## Calculated band gap and effective electron mass of crystals of four elements

For 6 crystals of four elements, the band gap and effective electron mass were obtained from revPBE+D3(BJ) calculations in CP2K 2026.2 and are collected in the following table. All calculations were performed on geometries previously relaxed with r2SCAN. No calculation is involved in the mean atomic mass, which is fixed by the formula of each compound.

| crystal | band gap (eV) | mean atomic mass (u) | electron mass (mₑ) |
|---|---|---|---|
| Al2GaIn3As6 (Pm) | 0.3 | 76 | 0.033 |
| Al2Ga3InAs6 (Pm) | 0.6 | 69 | 0.050 |
| AlInPO5 (P1) | 3.1 | 32 | 1.135 |
| AlGaInAs3 (Pm) | 0.5 | 73 | 0.042 |
| Al2SnPbO6 (I-42m) | 0.4 | 48 | 0.709 |
| SrCaPCl (P4/mmm) | 0.5 | 49 | 0.263 |

The smallest effective electron mass is obtained for Al2GaIn3As6, with 0.033 mₑ, and the largest for AlInPO5, with 1.135 mₑ. The sequence obtained by sorting on the mean atomic mass is the exact reverse of that obtained by sorting on the effective electron mass. A mean effective electron mass of 0.042 mₑ is obtained for the 3 crystals that contain gallium, and one of 0.702 mₑ for the remaining crystals.